Below are 9 crystals of space group Pm-3m with their density and volume per atom. The values were calculated with revPBE+U, using VASP. For completeness: the mean atomic mass is derived from the formula alone.

```
crystal  mean atomic mass (u)  density (g/cm³)  volume per atom (Å³)
LuRh3C                     99            11.46                 14.37
CeB6                       29             4.80                 10.12
DyRh3C                     97            10.88                 14.76
LaB6                       29             4.65                 10.39
YRh3C                      82             9.24                 14.72
SrB6                       22             3.36                 10.75
Mg3ZnO4                    25             4.32                  9.71
EuB6                       31             4.83                 10.64
ErRh3C                     98            11.08                 14.63
```

On the whole, the mean atomic mass is higher where the volume per atom is larger. SrB6 and CeB6 go against this. The volume per atom of SrB6 is larger (10.75 Å³ against 10.12 Å³), but its mean atomic mass is lower (22 u against 29 u). Split the table by whether the crystals contain carbon: the 4 that do average 14.62 Å³ in volume per atom, the others 10.32 Å³. The volume per atom is largest for DyRh3C (14.76 Å³) and smallest for Mg3ZnO4 (9.71 Å³).